**Surface energy and mean nearest-neighbour distance of films that contain rubidium**

For 9 films that contain rubidium, the table gives the surface energy and mean nearest-neighbour distance as calculated with SevenNet-0 in SevenNet 0.13.0.

```
crystal          crystal structure    film  surface energy (J/m²)  mean nearest-neighbour distance (Å)
RbReO4(001)                 I4_1/a  16.2 Å                    0.1                               1.9613
RbF(001)                 rock salt  11.5 Å                    0.1                               2.8111
CsRbCu2O4(010)                Amm2   5.1 Å                    0.2                               2.0699
RbBiO2(001)                   C2/c  12.6 Å                    0.3                               2.2964
RbSrCO3F(11-20)              P-6m2  10.5 Å                    0.4                               1.8565
RbLaO2(11-20)                 R-3m   7.5 Å                    0.6                               2.4063
RbFeNiAs2(100)               I-4m2   7.6 Å                    0.7                               2.5240
RbFe2As2(101)               I4/mmm   7.2 Å                    0.9                               2.5022
RbAlO2(010)                 Pna2_1  11.9 Å                    1.1                               2.0197
```

Across the table, the surface energy does not follow the mean nearest-neighbour distance in any clear way. The mean nearest-neighbour distance ranges from 1.8565 Å for RbSrCO3F(11-20) to 2.8111 Å for RbF(001).